# The distance to the site's neighbours and change in volume per atom of point defects in crystals that contain gold

Calculations with MACE-MPA-0 in MACE 0.3.16 provide the distance to the site's neighbours and change in volume per atom of the 13 point defects in crystals that contain gold gathered in the table below.

| crystal | crystal structure | defect | mean distance to neighbours (Å) | change in volume (%) |
|---|---|---|---|---|
| Au2O3 | Fdd2 | 8.33% N | 2.002 | 0.690 |
| TiAu2 | I4/mmm | 11.1% Ta | 2.856 | 0.129 |
| Ti2CuAu | P4mm | 25% Zr | 2.982 | 5.042 |
| ZnAu5Pt6 | P-6m2 | 6.67% Ag | 2.872 | -0.127 |
| AuSb2 | Pa-3 | Cu-doped, cell of 24 atoms | 2.709 | -1.460 |
| Au | fcc | Al-doped, cell of 27 atoms | 2.894 | -0.486 |
| Cr2GaAuO4 | C2/m | 25% Rh, −1% biaxial strain in the (001) plane | 2.059 | 0.326 |
| Li2CdAu | Heusler | 12.5% Hg | 2.835 | 1.223 |
| ThAl2Au2 | P4/nmm | 25% La | 3.413 | 0.933 |
| AuSn4 | Ccce | 25% Ag | 2.939 | 0.243 |
| La2AuPt3Si4 | C2 | Al-doped, cell of 30 atoms | 2.528 | 0.269 |
| ScAuSn | half-Heusler | Ti-doped, cell of 24 atoms | 2.769 | -1.019 |
| Cu2AuSn | Amm2 | 25% Li | 2.842 | 0.404 |

As far as this set of crystals is concerned, the distance to the site's neighbours gives no clear indication of the change in volume per atom.